Crystals that contain iodine: formation energy, effective hole mass and volume per atom

Calculated formation energy, effective hole mass and volume per atom for 10 crystals that contain iodine. Method: r2SCAN. Code: GPAW.

| crystal | formation energy (eV/atom) | hole mass (mₑ) | volume per atom (Å³) |
|---|---|---|---|
| RbGeI3 (cubic perovskite) | −0.9936 | 0.04 | 41.7 |
| RbPbI3 (cubic perovskite) | −1.2442 | 0.15 | 50.8 |
| Ag3SI (R3) | −0.2180 | 1.17 | 23.7 |
| Y3C2I (P-3m1) | −0.9141 | 0.50 | 21.0 |
| CsCdIBr2 (P4/mmm) | −1.4788 | 0.71 | 36.9 |
| InI (Cmcm) | −0.6654 | 0.27 | 37.5 |
| SnPbI2F2 (P4mm) | −1.6149 | 1.20 | 27.4 |
| KI (CsCl type) | −1.7809 | 0.85 | 39.5 |
| CsPbIBr2 (P4/mmm) | −1.4997 | 0.16 | 45.0 |
| CsPbI2Br (P4/mmm) | −1.4108 | 0.16 | 47.9 |

Where the volume per atom is larger, the effective hole mass is mostly smaller. SnPbI2F2 and Y3C2I go against this. Volume per atom: 27.4 Å³ for SnPbI2F2, 21.0 Å³ for Y3C2I. Effective hole mass: 1.20 mₑ for SnPbI2F2, 0.50 mₑ for Y3C2I. So SnPbI2F2 has the larger volume per atom but the larger effective hole mass. SnPbI2F2 has the largest effective hole mass in the table, 1.20 mₑ. RbGeI3 has the smallest, 0.04 mₑ.